Below are band gap and electron affinity of 17 films that contain lead, all computed with PBEsol using VASP. The geometries come from an earlier PBE relaxation.

| crystal | crystal structure | film | band gap (eV) | electron affinity (eV) |
|---|---|---|---|---|
| BaSn2PbO6(100) | I-42m | 11.7 Å | 0.83 | 5.0 |
| GePb2C(11-20) | R3m | 4.1 Å | 0.45 | 4.0 |
| SnPb4Se5(100) | I4/mmm | 8.8 Å | 0.83 | 3.8 |
| Pb6SeS5(10-10) | P-3m1 | 3.7 Å | 0.89 | 3.7 |
| Pb3TeSe2(100) | Immm | 12.8 Å | 0.97 | 3.7 |
| MgSnPb4S6(110) | P2/m | 3.6 Å | 0.23 | 3.6 |
| CdPbSeS(11-20) | R3m | 8.3 Å | 1.40 | 3.6 |
| Pb2SeS(11-20) | R-3m | 8.6 Å | 1.22 | 3.5 |
| Sn4PbTe5(110) | I4/mmm | 6.4 Å | 0.65 | 3.5 |
| SnPb4SeS4(100) | I4mm | 8.5 Å | 1.18 | 3.5 |
| SnPbO2(11-20) | R3m | 5.7 Å | 1.02 | 3.4 |
| CdPbTeS(11-20) | R3m | 6.4 Å | 1.80 | 3.3 |
| LiPbIO(010) | C2/m | 10.1 Å | 2.57 | 3.2 |
| PbS(001) | rock salt | 6.0 Å | 1.56 | 3.0 |
| Pb2ClOF(110) | Cmme | 5.3 Å | 2.97 | 2.6 |
| K2Si2Pb2O7(10-10) | P-3 | 5.0 Å | 3.21 | 1.6 |
| BaSr2PbO4(11-20) | – | 8 Å, Pb at the surface | 2.62 | 1.4 |

The largest electron affinity belongs to BaSn2PbO6(100) (5.0 eV), the smallest to BaSr2PbO4(11-20) (1.4 eV). Broadly, a crystal with a larger electron affinity has a smaller band gap. This does not hold for Pb3TeSe2(100) and Sn4PbTe5(110). Although Pb3TeSe2(100) has the larger electron affinity (3.7 eV against 3.5 eV), its band gap of 0.97 eV is larger than the 0.65 eV of Sn4PbTe5(110). Averaged over the 6 crystals that contain tin, the electron affinity is 3.8 eV. For the rest it is 3.1 eV.